# Crystals that contain tin: calculated transverse speed of sound, longitudinal speed of sound, Young's modulus and bulk modulus

Calculated values of transverse speed of sound, longitudinal speed of sound, Young's modulus and bulk modulus are reported here for 16 crystals that contain tin. They were obtained with SevenNet at the SevenNet-0 level.

| crystal | structure | transverse speed of sound (km/s) | longitudinal speed of sound (km/s) | Young's modulus (GPa) | bulk modulus (GPa) |
|---|---|---|---|---|---|
| Zr2Sn2Te3SeS4 | Cm | 1.4 | 2.72 | 24 | 24.29 |
| Li2MgSnSe3S | Pc | 1.9 | 3.59 | 31 | 28.81 |
| PtSnSeS3 | Ima2 | 1.5 | 2.79 | 34 | 26.07 |
| ZnSnSbAs | I2_12_12_1 | 1.5 | 3.43 | 35 | 46.74 |
| CdSnP2 | Amm2 | 1.7 | 3.80 | 35 | 49.07 |
| NiRuSn8 | I-4c2 | 1.3 | 3.23 | 36 | 65.46 |
| MnRuSn4 | I422 | 1.3 | 3.24 | 38 | 71.86 |
| SiSn3 | P-4m2 | 1.7 | 3.67 | 40 | 48.13 |
| Cs4Sn3PbF12 | Im-3m | 1.8 | 3.62 | 43 | 42.53 |
| ZrHfSnSe6 | P3m1 | 1.6 | 3.56 | 43 | 60.53 |
| Ni3Sn2Bi2 | Cm | 1.4 | 3.30 | 51 | 84.35 |
| TiSnSO2 | P4/mmm | 3.5 | 6.27 | 161 | 116.49 |
| BaHf2SnO6 | Pmm2 | 2.9 | 5.25 | 171 | 131.12 |
| HfSiGeSnO8 | I-4m2 | 3.6 | 6.95 | 219 | 194.11 |
| Hf2GeSnO8 | Pmmm | 3.4 | 6.26 | 232 | 186.91 |
| HfSiGeSnO8 | Imm2 | 4.1 | 7.35 | 287 | 218.26 |

The Young's modulus and the bulk modulus are positively correlated in this set, in that a higher Young's modulus usually goes together with a higher bulk modulus. Cs4Sn3PbF12 and NiRuSn8 provide a counterexample. The Young's modulus of Cs4Sn3PbF12 is higher (43 GPa against 36 GPa), but the bulk modulus of Cs4Sn3PbF12 is lower (42.53 GPa against 65.46 GPa).